## Films that contain yttrium: surface energy and density of states near the Fermi level

We calculate the surface energy and density of states near the Fermi level of 20 films that contain yttrium with PBEsol, using GPAW 26.7.0, and collect the values in the table below.

```
crystal        crystal structure    film  surface energy (J/m²)  DOS within 0.2 eV of the Fermi level (states/eV per atom)
YAs(001)               rock salt  11.5 Å                  0.775                                                       0.10
YB2C2(101)                P4/mbm  10.2 Å                  2.123                                                       0.21
Y2Al3As2(001)               C2/m  14.0 Å                  0.680                                                       0.34
YB2(11-20)                P6/mmm   8.2 Å                  2.292                                                       0.36
YGa3Pt(100)                I-4m2   8.1 Å                  1.318                                                       0.47
YS(001)                rock salt  10.9 Å                  0.746                                                       0.49
YNi2P2(100)               I4/mmm   7.7 Å                  1.748                                                       0.52
Y2MgC2(11-20)              P-6m2   5.6 Å                  1.341                                                       0.55
LuYAgOs(110)               F-43m   4.8 Å                  1.272                                                       0.59
YPt(010)                    Pnma   9.0 Å                  1.524                                                       0.60
YMn2GeC(100)                Cmcm   5.6 Å                  2.210                                                       0.66
YNi(010)                    Pnma   6.1 Å                  1.446                                                       0.67
LaYAl6(11-20)              P-6m2   6.4 Å                  1.341                                                       0.75
LuYInNi2(010)               Amm2   3.8 Å                  1.479                                                       0.76
Y5Ru2(001)                  C2/c   7.1 Å                  1.368                                                       0.85
LuYMgAl(110)               F-43m  10.2 Å                  1.227                                                       0.88
YRu2Si2(100)              I4/mmm   4.1 Å                  2.409                                                       0.99
YSc(11-20)               WC type   6.9 Å                  1.155                                                       1.84
YSc2(11-20)                 R-3m   6.7 Å                  1.237                                                       2.05
LuY(10-10)                  R-3m   4.0 Å                  1.256                                                       2.42
```

LuY(10-10) has the highest density of states near the Fermi level in the table, 2.42 states/eV per atom, and YAs(001) has the lowest, 0.10 states/eV per atom. In this table, the density of states near the Fermi level does not follow the surface energy in any clear way.